For 7 films that contain carbon, the surface energy and mean nearest-neighbour distance were calculated with PBE in GPAW and are given in the table.

<table>
<tr><th>crystal</th><th>crystal structure</th><th>film</th><th>surface energy (J/m²)</th><th>mean nearest-neighbour distance (Å)</th></tr>
<tr><td>GePb2C(11-20)</td><td>R3m</td><td>4.1 Å</td><td>0.366</td><td>2.358</td></tr>
<tr><td>Ge4SnC(11-20)</td><td>P3m1</td><td>5.9 Å</td><td>0.230</td><td>2.272</td></tr>
<tr><td>CaGa2C2(110)</td><td>P2/m</td><td>5.1 Å</td><td>0.294</td><td>2.091</td></tr>
<tr><td>Si2Ge2SnC(100)</td><td>Imm2</td><td>3.8 Å</td><td>0.751</td><td>2.057</td></tr>
<tr><td>TiSiC2(11-20)</td><td>P6_3mc</td><td>8.0 Å</td><td>1.769</td><td>1.892</td></tr>
<tr><td>SiGeC(010)</td><td>C2/m</td><td>3.4 Å</td><td>0.876</td><td>1.841</td></tr>
<tr><td>Si3GeC4(010)</td><td>Cm</td><td>5.7 Å</td><td>1.002</td><td>1.721</td></tr>
</table>

TiSiC2(11-20) has the highest surface energy of the table, 1.769 J/m², and Ge4SnC(11-20) the lowest, 0.230 J/m². The mean nearest-neighbour distance mostly decreases as the surface energy increases. An exception is GePb2C(11-20): its surface energy is higher than that of Ge4SnC(11-20) (0.366 J/m² against 0.230 J/m²), yet its mean nearest-neighbour distance is larger (2.358 Å against 2.272 Å).